Calculated substitution energy and gap between filled and empty levels of bromine-doped crystals that contain iodine

We look at 7 bromine-doped crystals that contain iodine in this table. The columns hold the substitution energy and gap between filled and empty levels. Every value was calculated with VASP 6.6.1 using PBEsol.

| crystal | crystal structure | defect | substitution energy (eV) | gap between filled and empty levels (eV) |
|---|---|---|---|---|
| AgI | wurtzite | Br-doped, cell of 36 atoms | 0.0 | 1.2 |
| CsI | rock salt | Br-doped, cell of 32 atoms | -0.4 | 3.9 |
| Ba2AgIO6 | Fm-3m | Br-doped, cell of 40 atoms | 3.7 | 0.0 |
| CuI | zinc blende | Br-doped, cell of 32 atoms | 0.0 | 1.1 |
| KNaI2 | R-3m | Br-doped, cell of 28 atoms | -0.4 | 3.7 |
| ZnI2 | – | Br-doped, sheet, cell of 36 atoms | -0.4 | 2.8 |
| KI | CsCl type | Br-doped, cell of 32 atoms | -0.4 | 3.3 |

Start with the extremes. Br-doped CsI has the largest gap between filled and empty levels in the table, at 3.9 eV. Br-doped Ba2AgIO6 has the smallest, at 0.0 eV. The gap between filled and empty levels and the substitution energy tend to move in opposite directions in this table. A crystal with a larger gap between filled and empty levels will most often have a lower substitution energy. A few may break the pattern. Each defect is neutral. The energy counts atoms as taken from or given to the pure elements.